The table below lists the c-axis Drude plasma energy, Fermi velocity and density of states near the Fermi level of 7 crystals that contain ruthenium, calculated with PBE in VASP 6.6.1. The structures themselves were relaxed with PBEsol, not with the method used for the values.

| crystal | structure | c-axis Drude plasma energy (eV) | mean Fermi velocity (×10⁵ m/s) | DOS within 0.2 eV of the Fermi level (states/eV per atom) |
|---|---|---|---|---|
| RhRu | P-3m1 | 6.6 | 4.55 | 1.009 |
| IrRu | P-3m1 | 7.1 | 5.38 | 0.854 |
| RhRu | R-3m | 8.8 | 6.24 | 0.999 |
| RuMo | R-3m | 7.6 | 5.70 | 1.000 |
| NiRuSiGe | P4mm | 4.1 | 4.94 | 0.343 |
| IrRuSiGe | P4mm | 5.3 | 5.02 | 0.466 |
| NiRu | R-3m | 6.7 | 3.77 | 1.290 |

As a rule, the higher the Fermi velocity, the higher the c-axis Drude plasma energy, though not without exceptions. One pair that goes against it is NiRuSiGe (Fermi velocity 4.94 ×10⁵ m/s, c-axis Drude plasma energy 4.1 eV) and NiRu (Fermi velocity 3.77 ×10⁵ m/s, c-axis Drude plasma energy 6.7 eV). NiRuSiGe has the higher Fermi velocity, yet its c-axis Drude plasma energy is lower. The c-axis Drude plasma energy ranges from 4.1 eV for NiRuSiGe up to 8.8 eV for RhRu (R-3m).